Computed elastic constant C11, bulk modulus and Poisson's ratio for crystals that contain iodine

We calculated the elastic constant C11, bulk modulus and Poisson's ratio of 7 crystals that contain iodine. The method was optB88-vdW, and the runs were done in CP2K 2026.2. One column is different. The mean atomic mass comes from the formula, not from the calculations.

\begin{tabular}{lrrrrr}
\hline
crystal & structure & C11 (GPa) & bulk modulus (GPa) & Poisson's ratio & mean atomic mass (u) \\
\hline
AuI & P4\_2/ncm & 30 & 18 & 0.311 & 161.94 \\
Cs2PtI6 & Fm-3m & 20 & 14 & 0.282 & 135.81 \\
Cs2HfI6 & Fm-3m & 19 & 13 & 0.277 & 133.97 \\
Cs2SnI6 & Fm-3m & 18 & 14 & 0.303 & 127.33 \\
Ge3I5Br & P3m1 & 38 & 18 & 0.291 & 103.59 \\
Ge3I4Br2 & P-3m1 & 39 & 18 & 0.287 & 98.37 \\
CsRbICl & P4mm & 22 & 11 & 0.307 & 95.18 \\
\hline
\end{tabular}

Ge3I4Br2 has the highest elastic constant C11 here, 39 GPa. Cs2SnI6 has the lowest, 18 GPa. Now compare the elastic constant C11 with the bulk modulus. Crystals whose elastic constant C11 is higher mostly have a higher bulk modulus too. This is a tendency, not a strict rule. Not every pair follows this. For CsRbICl, the elastic constant C11 is 22 GPa, above the 18 GPa of Cs2SnI6. But the bulk modulus of CsRbICl is 11 GPa, which is lower than the 14 GPa of Cs2SnI6. Look at the 4 crystals that contain caesium. On average their elastic constant C11 is 20 GPa. For the rest it is 36 GPa.